For 8 crystals of space group R-3m, the table gives densities of states near the Fermi level as calculated with WC in Elk. All structures had first been relaxed, using PBEsol. The mean atomic mass is not a calculated result but follows from the formula.

```
crystal  DOS within 0.2 eV of the Fermi level (states/eV per atom)  mean atomic mass (u)
ScHfH4                                                         0.2                    38
CaGe2                                                          0.2                    62
TiTaC2                                                         0.3                    63
TiTaSi2                                                        0.6                    71
HfMoC2                                                         0.3                    75
TiTaGe2                                                        0.6                    94
TaCu                                                           0.8                   122
TaMo                                                           0.9                   138
```

Averaged over the 5 crystals that contain tantalum, the density of states near the Fermi level is 0.6 states/eV per atom, against 0.2 states/eV per atom for the others. The mean atomic mass mostly rises with the density of states near the Fermi level: a higher density of states near the Fermi level tends to mean a higher mean atomic mass. Compare TiTaSi2 with HfMoC2: density of states near the Fermi level 0.6 states/eV per atom against 0.3 states/eV per atom, mean atomic mass 71 u against 75 u. The density of states near the Fermi level of TiTaSi2 is higher, and still its mean atomic mass is lower.